Crystals of two elements: volume per atom, density and formation energy

Below are 9 crystals of two elements. Their volume per atom, density and formation energy come from calculations with SevenNet-l3i5+D3(BJ) in SevenNet 0.13.0. The mean atomic mass is not a calculated result. It follows from the formula.

```
crystal          volume per atom (Å³)  density (g/cm³)  mean atomic mass (u)  formation energy (eV/atom)
As2Se3 (P2_1/c)                  23.9            5.368                 77.35                     -0.0999
RbN3 (R-3m)                      23.0            2.300                 31.87                     -0.2742
AlP (wurtzite)                   20.3            2.374                 28.98                     -0.5851
CdI2 (P6_3mc)                    35.6            5.702                122.07                     -0.8620
PtF4 (Fdd2)                      13.1            6.851                 54.21                     -1.2206
GeO2 (P6_422)                    16.5            3.500                 34.88                     -1.5684
In2O3 (Pbcn)                     12.6            7.304                 55.53                     -1.6315
SiO2 (P3_121)                    12.6            2.636                 20.03                     -2.8229
La2O3 (P-3m1)                    16.2            6.675                 65.16                     -3.5234
```

Taking only the 4 crystals that contain oxygen, the mean volume per atom is 14.5 Å³. Taking all the others, it is 23.2 Å³. Crystals with a higher formation energy mostly have a larger volume per atom as well. This is a trend, not a strict rule. An exception is RbN3. Its formation energy is higher than that of CdI2, at -0.2742 eV/atom against -0.8620 eV/atom. Its volume per atom is smaller, though, at 23.0 Å³ against 35.6 Å³.